# Data for crystals of space group R3m that contain antimony: mean nearest-neighbour distance, elastic constant C11 and maximum zone-centre phonon frequency without LO shift

Values of mean nearest-neighbour distance, elastic constant C11 and maximum zone-centre phonon frequency without LO shift are given for 7 crystals of space group R3m that contain antimony. They were obtained from PET-OMat-S+D3(BJ) calculations run in UPET 0.3.1.

| crystal | mean nearest-neighbour distance (Å) | C11 (GPa) | max. phonon at Γ, no LO shift (cm⁻¹) |
|---|---|---|---|
| BiSb3S6 | 2.717 | 80.3 | 292 |
| In7Sb3As4 | 2.694 | 77.7 | 213 |
| AlIn4Sb3As2 | 2.676 | 80.8 | 314 |
| Al2Ga2InSb5 | 2.675 | 88.0 | 325 |
| Al5BiSb4 | 2.671 | 93.2 | 328 |
| Ga7Sb3As4 | 2.508 | 104.4 | 262 |
| Al7Sb3As4 | 2.507 | 110.7 | 376 |

The elastic constant C11 ranges from 77.7 GPa for In7Sb3As4 to 110.7 GPa for Al7Sb3As4. A larger mean nearest-neighbour distance mostly goes with a lower elastic constant C11 in these crystals. A deviation: BiSb3S6 has mean nearest-neighbour distance 2.717 Å and elastic constant C11 80.3 GPa, while In7Sb3As4 has mean nearest-neighbour distance 2.694 Å and elastic constant C11 77.7 GPa. Although the mean nearest-neighbour distance of BiSb3S6 is larger, its elastic constant C11 is higher.